## Crystals of space group P-43m compared by shear modulus, Poisson's ratio and longitudinal speed of sound

Each row of the table is one of 10 crystals of space group P-43m, and the columns give the shear modulus, Poisson's ratio and longitudinal speed of sound. These values were obtained by calculation with PET-OMat-S in UPET.

| crystal | shear modulus (GPa) | Poisson's ratio | longitudinal speed of sound (km/s) |
|---|---|---|---|
| Na3CaYSe4 | 9 | 0.37 | 3.9 |
| Ga4Sb3As | 30 | 0.24 | 4.1 |
| Mg3Ag2S4 | 15 | 0.37 | 4.5 |
| Na3CaYS4 | 14 | 0.33 | 5.1 |
| ZrTi3Co4Sb4 | 74 | 0.26 | 5.5 |
| Y3GaN4 | 32 | 0.37 | 5.6 |
| Al4As3P | 41 | 0.26 | 6.2 |
| V4Ni4Si3Sn | 74 | 0.29 | 6.4 |
| Ga3BP4 | 59 | 0.23 | 6.6 |
| WSi3C4 | 99 | 0.29 | 7.6 |

For longitudinal speed of sound, the table runs from 3.9 km/s for Na3CaYSe4 up to 7.6 km/s for WSi3C4. As a rough rule, crystals with a higher shear modulus also tend to have a higher longitudinal speed of sound. The trend breaks for Ga4Sb3As and Na3CaYS4: Ga4Sb3As has a higher shear modulus (30 GPa, against 14 GPa for Na3CaYS4), but the longitudinal speed of sound of Ga4Sb3As is lower, at 4.1 km/s against 5.1 km/s. ZrTi3Co4Sb4 and Al4As3P break the trend as well: ZrTi3Co4Sb4 has the higher shear modulus (74 GPa against 41 GPa), yet its longitudinal speed of sound of 5.5 km/s is lower than the 6.2 km/s of Al4As3P.